**Computed Young's modulus, longitudinal speed of sound and Poisson's ratio for crystals that contain manganese**

Below are the Young's modulus, longitudinal speed of sound and Poisson's ratio of 14 crystals that contain manganese. All values come from calculations with MEAM in LAMMPS.

\begin{tabular}{lrrrr}
\hline
crystal & structure & Young's modulus (GPa) & longitudinal speed of sound (km/s) & Poisson's ratio \\
\hline
MnCoNi6 & Amm2 & 215.5 & 5.8 & 0.307 \\
MnCoNi6 & P4/mmm & 214.2 & 5.8 & 0.308 \\
MnCo3 & P-6m2 & 187.4 & 5.7 & 0.330 \\
MnFe2Co3 & Cmmm & 185.3 & 6.0 & 0.347 \\
MnFe4Co3 & Cmm2 & 183.6 & 5.9 & 0.340 \\
Mn2FeNi5 & Pmmm & 181.7 & 5.6 & 0.324 \\
MnFe6Co & P4/mmm & 211.7 & 6.0 & 0.303 \\
MnCoNi6 & Pmm2 & 216.7 & 5.9 & 0.307 \\
MnFe2Ni9 & P4/mmm & 222.8 & 5.9 & 0.296 \\
MnFe2Co & Imma & 188.4 & 5.9 & 0.331 \\
MnFeNi2 & I-4m2 & 163.1 & 5.5 & 0.338 \\
MnCo3 & R-3m & 119.6 & 5.4 & 0.395 \\
MnFeCoNi5 & Pmm2 & 212.3 & 5.9 & 0.309 \\
MnCo3Ni & R3m & 200.5 & 5.8 & 0.321 \\
\hline
\end{tabular}

Taken over the whole table, a lower Young's modulus is mostly found together with a higher Poisson's ratio. The tendency does not hold for MnCoNi6 (P4/mmm) and MnFe6Co. Of the two, MnCoNi6 (P4/mmm) has the higher Poisson's ratio (0.308 against 0.303), while its Young's modulus is higher: 214.2 GPa against 211.7 GPa. Averaged over the 8 crystals that contain nickel, the Poisson's ratio comes to 0.314. For the others the mean is 0.341. The Poisson's ratio ranges from 0.296 for MnFe2Ni9 to 0.395 for MnCo3 (R-3m).